## Films that contain arsenic, with calculated mean nearest-neighbour distance and surface energy

This table lists the mean nearest-neighbour distance and surface energy of 8 films that contain arsenic. All values were calculated with PET-MAD-S 1.6 in UPET 0.3.1.

| crystal | crystal structure | film | mean nearest-neighbour distance (Å) | surface energy (J/m²) |
|---|---|---|---|---|
| Ga2In2SbAs3(11-20) | R3m | 6.4 Å | 2.5342 | 0.599 |
| PbSbAsO6(11-20) | P312 | 5.2 Å | 1.8534 | 0.713 |
| TaNbAsP(010) | Imm2 | 5.1 Å | 2.5169 | 2.667 |
| NiRhAs(001) | P4/nmm | 12.2 Å | 2.4053 | 1.500 |
| Al3Ga2SbAs4(11-20) | R3m | 8.2 Å | 2.4529 | 0.712 |
| Cd2AsBr(11-20) | P3m1 | 6.7 Å | 2.5868 | 0.268 |
| CaCdAsCl(11-20) | P-6m2 | 9.3 Å | 2.6292 | 0.245 |
| Pd2PbAs2(100) | P4/nmm | 6.6 Å | 2.5772 | 0.540 |

The surface energy ranges from 0.245 J/m² for CaCdAsCl(11-20) to 2.667 J/m² for TaNbAsP(010). As a rule, the surface energy is lower where the mean nearest-neighbour distance is larger. This is a tendency, not a strict law. Compare TaNbAsP(010) with PbSbAsO6(11-20). Although TaNbAsP(010) has the larger mean nearest-neighbour distance (2.5169 Å, against 1.8534 Å), its surface energy of 2.667 J/m² is higher than the 0.713 J/m² of PbSbAsO6(11-20). The mean nearest-neighbour distance is almost the same for Ga2In2SbAs3(11-20) (2.5342 Å) and TaNbAsP(010) (2.5169 Å), yet the surface energy differs clearly, 0.599 J/m² against 2.667 J/m².